Table of volume per atom and density: crystals of space group R3m

The volume per atom and density below were calculated for 6 crystals of space group R3m with PBE, using GPAW 26.7.0. The mean atomic mass is derived from the formula alone.

```
crystal      mean atomic mass (u)  volume per atom (Å³)  density (g/cm³)
AlInO3                       38.0                10.942            5.761
SrHfCO                       73.5                15.236            8.014
AlBAs2                       46.9                18.698            4.166
LiAlSe2                      48.0                23.800            3.347
Al2Ga2Sb3As                  79.2                28.418            4.628
HgCdSe2                     117.7                30.190            6.476
```

Volume per atom ranges from 10.942 Å³ for AlInO3 to 30.190 Å³ for HgCdSe2. By and large, the crystals with the higher mean atomic mass are also those with the larger volume per atom. Against this tendency, the mean atomic mass of SrHfCO exceeds that of AlBAs2 (73.5 u against 46.9 u), while its volume per atom is smaller: 15.236 Å³ against 18.698 Å³.